Below are 7 films that contain carbon, each with its mean nearest-neighbour distance and surface energy as calculated with PET-OMAD-S in UPET.

| crystal | crystal structure | film | mean nearest-neighbour distance (Å) | surface energy (J/m²) |
|---|---|---|---|---|
| V2AlC(10-10) | P6_3/mmc | 12.5 Å | 2.1532 | 3.18 |
| V2CN(110) | P4/mmm | 4.1 Å | 1.9617 | 1.17 |
| ZrZnAgC2(100) | I-4m2 | 4.1 Å | 2.0266 | 1.00 |
| Y2C(10-11) | R-3m | 15.2 Å | 2.4043 | 0.94 |
| Si3C(11-20) | R3m | 10.2 Å | 1.9988 | 0.92 |
| Si2C(001) | Fd-3m | 6.1 Å | 1.9823 | 0.88 |
| In2CS(11-20) | R3m | 3.8 Å | 2.1990 | 0.73 |

Of all entries, Y2C(10-11) reaches the largest mean nearest-neighbour distance (2.4043 Å), while V2CN(110) shows the smallest (1.9617 Å). Sorting by surface energy leaves the mean nearest-neighbour distance without a recognizable pattern.